**Outward shift of the neighbours, maximum shift of a host atom and defect formation energy for a set of point defects in crystals that contain germanium**

Listed are 9 point defects in crystals that contain germanium together with their outward shift of the neighbours, maximum shift of a host atom and defect formation energy. The numbers come from calculations with PBE, run in GPAW 26.7.0.

| crystal | crystal structure | defect | mean outward shift of neighbours (Å) | max. shift of a host atom (Å) | defect formation energy (eV) |
|---|---|---|---|---|---|
| GeSn | R-3m | Ge vacancy, cell of 27 atoms | −0.5 | 0.675 | 1.7 |
| Si2GeSn | P-4m2 | Ge-on-Sn antisite, cell of 32 atoms | −0.1 | 0.131 | −0.3 |
| Ge2SiN4 | I-42d | Si-on-Ge antisite, cell of 28 atoms | −0.1 | 0.102 | −2.2 |
| SiGe4SnN8 | C2/m | Si-on-Ge antisite (4-fold site), cell of 28 atoms | −0.1 | 0.089 | −1.5 |
| GeS2 | I-42d | S-on-Ge antisite, cell of 24 atoms | 0.0 | 0.522 | 3.7 |
| ZnGeP2 | I-42d | Ge-on-P antisite, cell of 32 atoms | 0.1 | 0.148 | 1.3 |
| GePb3C2 | P3m1 | Pb vacancy (next to 3 C), cell of 23 atoms | 0.1 | 0.523 | 2.9 |
| Si3Ge2C | Imm2 | Ge-on-C antisite, cell of 30 atoms | 0.4 | 0.409 | −0.1 |
| Si3GePb3C5 | P3m1 | Si vacancy (site 3 of 3), cell of 35 atoms | 0.6 | 0.590 | 0.6 |

The highest defect formation energy in the table belongs to the S-on-Ge antisite in GeS2, at 3.7 eV. At the other end, the Si-on-Ge antisite in Ge2SiN4 has the lowest defect formation energy, at −2.2 eV. By and large, the defect formation energy and the maximum shift of a host atom rise together here: where the defect formation energy is higher, the maximum shift of a host atom is usually larger too. The trend does not hold for the S-on-Ge antisite in GeS2 compared with the Ge vacancy in GeSn. Although the S-on-Ge antisite in GeS2 has the higher defect formation energy, 3.7 eV against 1.7 eV, its maximum shift of a host atom of 0.522 Å is smaller than the 0.675 Å of the Ge vacancy in GeSn. The 5 crystals that contain silicon have a mean defect formation energy of −0.7 eV. The others average 2.4 eV. All defects here carry no charge. Their energies refer to atoms exchanged with the pure elements.